The table below lists mean nearest-neighbour distance, density of states near the Fermi level and Fermi velocity for 16 crystals that contain molybdenum, calculated with LAK in VASP. Unlike the other columns, mean atomic mass follows from the formula and was not calculated.

| crystal | structure | mean atomic mass (u) | mean nearest-neighbour distance (Å) | DOS within 0.2 eV of the Fermi level (states/eV per atom) | mean Fermi velocity (×10⁵ m/s) |
|---|---|---|---|---|---|
| MoSiC2 | P-4m2 | 37.0 | 1.95 | 0.725 | 3.569 |
| MoN | NiAs type | 55.0 | 2.20 | 0.479 | 6.850 |
| MoN | WC type | 55.0 | 2.20 | 0.566 | 6.141 |
| ZrMoN2 | P-6m2 | 53.8 | 2.21 | 0.275 | 2.415 |
| MoC | NiAs type | 54.0 | 2.22 | 0.381 | 3.614 |
| MoP | NiAs type | 63.5 | 2.48 | 0.421 | 5.991 |
| VAlMo | I4mm | 58.0 | 2.67 | 0.453 | 3.083 |
| TiAlMo | half-Heusler | 56.9 | 2.67 | 1.483 | 2.041 |
| VMo | CsCl type | 73.4 | 2.69 | 0.833 | 5.632 |
| Ti2NiMo | Heusler | 62.6 | 2.70 | 0.474 | 3.345 |
| Ti2CuMo | Heusler | 63.8 | 2.73 | 0.794 | 3.492 |
| AlMo3 | Fm-3m | 78.7 | 2.75 | 0.830 | 4.236 |
| PtMo | Pmma | 145.5 | 2.76 | 0.593 | 4.368 |
| Ti2AlMo | Heusler | 54.7 | 2.78 | 0.642 | 3.323 |
| NbWMo2 | Heusler | 117.2 | 2.80 | 0.457 | 7.320 |
| TiNbMo2 | F-43m | 83.2 | 2.81 | 1.177 | 4.786 |

Crystals with a larger mean nearest-neighbour distance tend to have a higher mean atomic mass as well, though not without exceptions. The tendency breaks for Ti2AlMo and MoP. Although the mean nearest-neighbour distance of Ti2AlMo (2.78 Å) is larger than that of MoP (2.48 Å), the mean atomic mass of Ti2AlMo (54.7 u) is lower than that of MoP (63.5 u). The largest mean nearest-neighbour distance in the table belongs to TiNbMo2 (2.81 Å), the smallest to MoSiC2 (1.95 Å).